The table below lists the defect formation energy and outward shift of the neighbours of 11 point defects in crystals that contain gallium, all of which were calculated with LDA in GPAW.

| crystal | crystal structure | defect | defect formation energy (eV) | mean outward shift of neighbours (Å) |
|---|---|---|---|---|
| AlGa3In2Sb6 | P3m1 | Al-on-In antisite (site 1 of 2), cell of 36 atoms | -0.224 | -0.109 |
| AlGaInAs3 | Pmm2 | Ga-on-In antisite (site 2 of 2), cell of 24 atoms | -0.125 | -0.123 |
| KGa3 | I-4m2 | K vacancy (16-fold site), cell of 23 atoms | 1.011 | -0.072 |
| Hf3Ti2Ga3 | P6_3/mcm | Ti-on-Ga antisite, cell of 32 atoms | 1.609 | -0.016 |
| GaIn3As4 | P-43m | Ga-on-As antisite, cell of 32 atoms | 1.836 | -0.028 |
| Ga5In3As8 | Amm2 | In-on-As antisite (site 1 of 5), cell of 32 atoms | 1.990 | 0.099 |
| AlGa3Sb4 | R3m | Sb vacancy (site 4 of 4), cell of 31 atoms | 2.897 | -0.390 |
| GaAlAs2 | Cm | As vacancy (site 4 of 4), cell of 35 atoms | 3.594 | -0.249 |
| Al2GaAs3 | P3m1 | As vacancy (next to 4 Al), cell of 23 atoms | 3.762 | -0.222 |
| Al2GaP3 | P3m1 | P vacancy (next to 4 Al), cell of 23 atoms | 3.976 | -0.173 |
| Al2GaN3 | P-3m1 | N vacancy (next to 3 Al and 3 Ga), cell of 23 atoms | 4.516 | -0.015 |

In this table, the outward shift of the neighbours and the defect formation energy do not seem to be related in any clear way. Among the 7 crystals that contain aluminium, the outward shift of the neighbours averages -0.183 Å, whereas the other crystals average -0.004 Å. The two ends of the range of outward shift of the neighbours are the In-on-As antisite in Ga5In3As8, with the largest outward shift of the neighbours of 0.099 Å, and the Sb vacancy in AlGa3Sb4, with the smallest outward shift of the neighbours of -0.390 Å. Only neutral defects are considered, and their energies are relative to the pure elements with which atoms are exchanged.